**Crystals of space group P3m1 that contain sulfur: calculated density of states near the Fermi level, degree of spin polarisation near the Fermi level, formation energy and net spin moment per atom**

Calculated values of density of states near the Fermi level, degree of spin polarisation near the Fermi level, formation energy and net spin moment per atom are given below for 8 crystals of space group P3m1 that contain sulfur. All were obtained with PBE+D3(BJ) in VASP 6.6.1.

| crystal | DOS within 0.2 eV of the Fermi level (states/eV per atom) | degree of spin polarisation (%) | formation energy (eV/atom) | net moment per atom (μB) |
|---|---|---|---|---|
| V2Te2SeS | 0.716 | 35.1 | -0.53 | 0.28 |
| ZrVSe3S | 0.345 | 56.5 | -1.04 | 0.17 |
| NbVTeS3 | 0.585 | 4.0 | -0.91 | 0.13 |
| VWTe2S2 | 0.284 | 56.2 | -0.55 | 0.12 |
| Ti2VSe4S2 | 0.362 | 16.6 | -1.06 | 0.11 |
| VMo2Se3S3 | 0.207 | 38.8 | -0.84 | 0.08 |
| TaReSe3S | 0.727 | 6.4 | -0.53 | 0.04 |
| NbReSe3S | 0.737 | 6.8 | -0.55 | 0.03 |

Values of the density of states near the Fermi level range from 0.207 states/eV per atom for VMo2Se3S3 to 0.737 states/eV per atom for NbReSe3S. A higher degree of spin polarisation near the Fermi level mostly goes with a lower density of states near the Fermi level. The tendency does not hold for ZrVSe3S compared with VMo2Se3S3. With degree of spin polarisation near the Fermi level values of 56.5 % and 38.8 %, their densities of states near the Fermi level are 0.345 states/eV per atom and 0.207 states/eV per atom, so the density of states near the Fermi level of ZrVSe3S is higher.